Below are 16 crystals of two elements with their density and elastic constant C12. I computed every value in VASP 6.6.1 at the LDA level.

```
crystal     structure  density (g/cm³)  C12 (GPa)
AlH3             R-3c            1.602         -6
SnTe        rock salt            6.707          3
KCl         CsCl type            2.566         12
Na2Se    antifluorite            2.833         18
ScSe        rock salt            5.375         26
CaTl        CsCl type            7.658         35
MgS       zinc blende            2.133         56
WS2          P6_3/mmc            7.979         56
LiAg        CsCl type            6.706         56
CdAg           P4/mmm           10.456         85
WSi2           P6_222           10.076         94
RbC8           P6/mmm            2.596        108
TaC         rock salt           14.793        136
AlRu            P2_13            7.891        167
RuGe            P2_13           10.409        170
AlRh        CsCl type            8.371        172
```

Of all the crystals here, AlRh has the highest elastic constant C12 (172 GPa) and AlH3 the lowest elastic constant C12 (-6 GPa). Crystals with a higher density mostly have a higher elastic constant C12 as well. Against this tendency, the elastic constant C12 of SnTe (3 GPa) is lower than that of MgS (56 GPa), although SnTe has a higher density (6.707 g/cm³ against 2.133 g/cm³). Although KCl (2.566 g/cm³) and RbC8 (2.596 g/cm³) are close in density, their elastic constant C12 differs clearly, with 12 GPa for KCl against 108 GPa for RbC8.